Table of defect formation energy, maximum shift of a host atom and outward shift of the neighbours for point defects in crystals that contain ruthenium

The following table holds results for 9 point defects in crystals that contain ruthenium, namely their defect formation energy, maximum shift of a host atom and outward shift of the neighbours. These were computed with PET-OMat-S in UPET 0.3.1.

| crystal | crystal structure | defect | defect formation energy (eV) | max. shift of a host atom (Å) | mean outward shift of neighbours (Å) |
|---|---|---|---|---|---|
| Al4NiRhRu2 | R-3m | Rh-on-Ru antisite, cell of 32 atoms | -0.7 | 0.03 | 0.01 |
| Mn2RuSi | F-43m | Si vacancy, cell of 31 atoms | 3.7 | 0.03 | -0.01 |
| Al4Co3Ru | P4/mmm | Co-on-Al antisite (14-fold site), cell of 32 atoms | 1.7 | 0.04 | -0.01 |
| AlRu3 | Fm-3m | Ru vacancy (next to 8 Ru), cell of 31 atoms | 0.7 | 0.05 | 0.01 |
| RuSe2 | Pa-3 | Ru-on-Se antisite, cell of 24 atoms | 4.3 | 0.06 | -0.05 |
| Al6Ni2IrRu3 | P4mm | Al vacancy (next to 6 Al, 2 Ir, 2 Ni and 4 Ru), cell of 23 atoms | 3.5 | 0.07 | -0.02 |
| ZnPdRuPb | P4mm | Zn-on-Pb antisite, cell of 32 atoms | -0.9 | 0.12 | -0.07 |
| Al8Cu2PtRu | C222 | Pt-on-Cu antisite (next to 8 Al and 2 Ru), cell of 36 atoms | -1.3 | 0.13 | 0.03 |
| ZrRuO4 | Cmmm | Ru vacancy, cell of 23 atoms | 3.8 | 0.33 | 0.22 |

In this table, the maximum shift of a host atom and the outward shift of the neighbours show no clear relation to each other.